# Calculated mean nearest-neighbour distance, density and band gap of crystals of space group F-43m

This table gives mean nearest-neighbour distance, density and band gap for 11 crystals of space group F-43m. The values are not measured. They were calculated with PW91, using VASP. Unlike the other columns, the mean atomic mass is fixed by the formula and needs no calculation.

| crystal | mean atomic mass (u) | mean nearest-neighbour distance (Å) | density (g/cm³) | band gap (eV) |
|---|---|---|---|---|
| Si5GeN8 | 23.2 | 1.8473 | 4.43 | 3.48 |
| SrCaOsH6 | 36.0 | 1.9353 | 5.19 | 2.53 |
| Hf5GeN8 | 76.9 | 2.0596 | 9.95 | 0.72 |
| Mg2SeS | 39.9 | 2.5035 | 2.66 | 2.71 |
| PtTeS | 118.2 | 2.5189 | 7.57 | 0.65 |
| MoTeS | 85.2 | 2.5332 | 6.17 | 0.00 |
| TaMnAlCo | 80.5 | 2.5730 | 10.19 | 0.15 |
| TaTeS | 113.5 | 2.5986 | 7.51 | 0.00 |
| NiCuAgSn | 87.2 | 2.7195 | 9.35 | 0.00 |
| CaLiZn2 | 44.4 | 2.9269 | 3.82 | 0.00 |
| CaLiPb2 | 115.4 | 3.3521 | 6.61 | 0.00 |

When the crystals are compared by mean nearest-neighbour distance, those with a larger mean nearest-neighbour distance mostly have a smaller band gap. Compare Mg2SeS and SrCaOsH6. Mg2SeS has the larger mean nearest-neighbour distance, 2.5035 Å against 1.9353 Å. Its band gap, however, is larger: 2.71 eV against 2.53 eV. Among these crystals, the mean nearest-neighbour distance ranges from 1.8473 Å for Si5GeN8 to 3.3521 Å for CaLiPb2. Although Mg2SeS and PtTeS are almost equal in mean nearest-neighbour distance (2.5035 Å, 2.5189 Å), they differ clearly in band gap (2.71 eV, 0.65 eV).